## Films that contain chlorine: ionisation energy, electron affinity, band gap and mean nearest-neighbour distance

Below are the ionisation energy, electron affinity, band gap and mean nearest-neighbour distance of 8 films that contain chlorine. The values come from PBE+D3(BJ) calculations done in SIESTA 5.4.2, not from measurement.

| crystal | crystal structure | film | ionisation energy (eV) | electron affinity (eV) | band gap (eV) | mean nearest-neighbour distance (Å) |
|---|---|---|---|---|---|---|
| Rb2KCl3(110) | – | 8 Å, Rb at the surface | 5.0 | 0.32 | 4.69 | 3.3094 |
| KCl(110) | – | 8 Å, K at the surface | 5.3 | 0.74 | 4.54 | 3.2470 |
| K3BrCl2(001) | Immm | 6.9 Å | 5.0 | 0.78 | 4.21 | 3.1738 |
| KNa2Cl3(110) | – | 8 Å, Na at the surface | 5.8 | 2.34 | 3.51 | 3.0645 |
| RbLaCl4(11-20) | R-3m | 5.1 Å | 6.7 | 2.46 | 4.28 | 2.8513 |
| CsGeBr2Cl(010) | Cm | 4.0 Å | 5.7 | 2.64 | 3.09 | 2.7322 |
| Ag2BrCl(11-20) | R-3m | 3.9 Å | 6.1 | 4.19 | 1.90 | 2.6279 |
| LiCl(001) | rock salt | 7.6 Å | 6.9 | 0.53 | 6.41 | 2.4903 |

Of all entries, LiCl(001) has the largest band gap (6.41 eV), while Ag2BrCl(11-20) has the smallest (1.90 eV). In most cases, the crystal with the larger electron affinity has the smaller band gap. An example that does not fit is RbLaCl4(11-20), whose electron affinity (2.46 eV) is larger than that of K3BrCl2(001) (0.78 eV), although its band gap (4.28 eV) is larger than that of K3BrCl2(001) (4.21 eV).